**Crystals of space group I-42m that contain sulfur compared by maximum zone-centre phonon frequency without LO shift, lattice parameter a and formation energy**

For 11 crystals of space group I-42m that contain sulfur, the maximum zone-centre phonon frequency without LO shift, lattice parameter a and formation energy below were calculated with PET-OMAD-S in UPET 0.3.1.

```
crystal,"max. phonon at Γ, no LO shift (cm⁻¹)",a (Å),formation energy (eV/atom)
Au3AsS4,268.99,5.6539,0.119
ZnCu2PbS4,309.60,5.4543,-0.384
Cu2ZnSnS4,338.92,5.3713,-0.490
Ag3AsS4,347.89,5.6377,-0.071
NaAg2SbS4,350.08,6.1954,-0.330
ZrZnCu2S4,372.41,5.4236,-0.813
K3AsS4,402.42,6.9684,-0.767
Hf3TiS8,402.83,6.0851,-1.309
TiZnCu2S4,407.71,5.2976,-0.769
Cu2HgSiS4,502.51,5.3998,-0.445
SrCu2SiS4,515.19,6.1306,-0.924
```

Crystals with a higher maximum zone-centre phonon frequency without LO shift mostly have a lower formation energy. Compare Cu2HgSiS4 and ZrZnCu2S4: the maximum zone-centre phonon frequency without LO shift is 502.51 cm⁻¹ against 372.41 cm⁻¹, the formation energy -0.445 eV/atom against -0.813 eV/atom, so Cu2HgSiS4 combines a higher maximum zone-centre phonon frequency without LO shift with a formation energy that is higher.